# Results for crystals that contain caesium: volume per atom and maximum zone-centre phonon frequency without LO shift

Each of the 15 crystals that contain caesium in the table has been treated with PET-OMat-S in UPET, and the volume per atom and maximum zone-centre phonon frequency without LO shift given there are the results of these calculations.

\begin{tabular}{lrrr}
\hline
crystal & structure & volume per atom (Å³) & max. phonon at Γ, no LO shift (cm⁻¹) \\
\hline
Cs4CuRhC4 & P-3m1 & 29.3 & 1747.81 \\
CsCr2O6 & Fd-3m & 13.6 & 520.21 \\
CsLaSi4 & Pmmm & 28.5 & 457.90 \\
CsYMg8 & C2/m & 30.0 & 254.89 \\
CsBa2PCl2 & P-6m2 & 38.4 & 248.24 \\
CsYBr2Cl2 & R3m & 35.2 & 239.15 \\
Cs2InSbBrCl5 & I4mm & 37.9 & 227.75 \\
Cs2Sn2Br3Cl3 & Pmmm & 38.5 & 221.88 \\
CsAu2Br3 & Cmcm & 36.7 & 188.47 \\
Cs2SnI4Br2 & Imm2 & 46.4 & 175.61 \\
Cs2TlAuI6 & P4/mmm & 45.7 & 156.72 \\
Cs2GePbBr6 & P4/mmm & 39.6 & 146.52 \\
CsAu2I3 & Cmcm & 43.4 & 145.85 \\
Cs2MnPtI6 & P-3m1 & 41.4 & 127.45 \\
Cs5Ag3 & P3m1 & 68.5 & 82.31 \\
\hline
\end{tabular}

Within this set, Cs4CuRhC4 shows the highest maximum zone-centre phonon frequency without LO shift and Cs5Ag3 the lowest. Broadly speaking, maximum zone-centre phonon frequency without LO shift and volume per atom move in opposite directions: the crystals whose maximum zone-centre phonon frequency without LO shift is higher mostly show a smaller volume per atom. The tendency is not without exceptions. Thus Cs2SnI4Br2 has a higher maximum zone-centre phonon frequency without LO shift than Cs2MnPtI6 (175.61 cm⁻¹ against 127.45 cm⁻¹), yet its volume per atom is larger: 46.4 Å³ compared with 41.4 Å³.